For 12 crystals of three elements, the mean nearest-neighbour distance and formation energy were calculated with MACE-MPA-0 in MACE 0.3.16, and the table gathers the results.

| crystal | structure | mean nearest-neighbour distance (Å) | formation energy (eV/atom) |
|---|---|---|---|
| In3Ru2Pb | Pmma | 2.783 | 0.0517 |
| SrGeN2 | P4/nmm | 2.059 | -0.4229 |
| SrHfO3 | Pnma | 2.185 | -3.5583 |
| NaInSe2 | R-3m | 2.859 | -0.8198 |
| FeCo2Ni2 | C2/m | 2.481 | -0.0077 |
| In2BN3 | P3m1 | 1.862 | 0.2266 |
| ScCrGa2 | P4/mmm | 2.740 | -0.2243 |
| TaNbW4 | Cmmm | 2.751 | -0.0618 |
| GaInP2 | R-3m | 2.619 | -0.0287 |
| NbNO | I4_1md | 1.963 | -1.6831 |
| ScAlO3 | Cm | 1.879 | -3.2985 |
| MgTiSe3 | Cm | 2.538 | -1.0465 |

- At the top stands In2BN3, whose formation energy of 0.2266 eV/atom is the highest in the table. At the other end lies SrHfO3, at -3.5583 eV/atom.
- In this table, mean nearest-neighbour distance and formation energy show no clear relation.
- The mean nearest-neighbour distance of In2BN3 is 1.862 Å, almost that of ScAlO3, 1.879 Å. Their formation energies, 0.2266 eV/atom and -3.2985 eV/atom, are clearly apart.